# Ionisation energy, minimum direct gap and electron affinity across films that contain calcium

The table below lists ionisation energy, minimum direct gap and electron affinity for 11 films that contain calcium. These are calculated values, obtained with HSE06 using VASP. Before these calculations, the structures had been relaxed with a different method, PBEsol.

| crystal | crystal structure | film | ionisation energy (eV) | minimum direct gap (eV) | electron affinity (eV) |
|---|---|---|---|---|---|
| CaAgSb(010) | Pnma | 6.8 Å | 4.41 | 0.87 | 3.537 |
| CaCd2As2(11-20) | P-3m1 | 8.7 Å | 4.52 | 1.07 | 3.449 |
| CaMgTe2(11-20) | P3m1 | 7.1 Å | 5.82 | 3.26 | 2.580 |
| CaCdAsBr(11-20) | P-6m2 | 7.2 Å | 4.96 | 2.54 | 2.510 |
| CaTe(110) | – | 9 Å, Ca at the surface | 4.87 | 2.64 | 2.429 |
| CaBr2(001) | Pnnm | 8.6 Å | 7.65 | 5.69 | 1.988 |
| Ca4P2O(100) | I4/mmm | 4.5 Å | 3.35 | 1.55 | 1.797 |
| KCaCO3F(11-20) | P-6m2 | 12.7 Å | 7.08 | 5.63 | 1.458 |
| Rb2CaH3Cl(001) | – | 15 Å, Cl at the surface | 5.90 | 5.04 | 1.132 |
| CaF2(111) | fluorite | 15.6 Å | 9.67 | 8.80 | 1.077 |
| Sr2Ca2H7F(010) | – | 14 Å, F at the surface | 4.43 | 3.46 | 0.971 |

The largest minimum direct gap in the table belongs to CaF2(111) (8.80 eV), and the smallest to CaAgSb(010) (0.87 eV). If you compare minimum direct gaps and ionisation energies, the crystals with the larger minimum direct gaps mostly also have the higher ionisation energies. The trend does not hold everywhere. Sr2Ca2H7F(010) has a larger minimum direct gap than CaCdAsBr(11-20) (3.46 eV vs. 2.54 eV), and still its ionisation energy (4.43 eV) is lower than that of CaCdAsBr(11-20) (4.96 eV). Among the crystals, 3 contain fluorine. Their average minimum direct gap is 5.96 eV, against 2.83 eV for the rest of the table.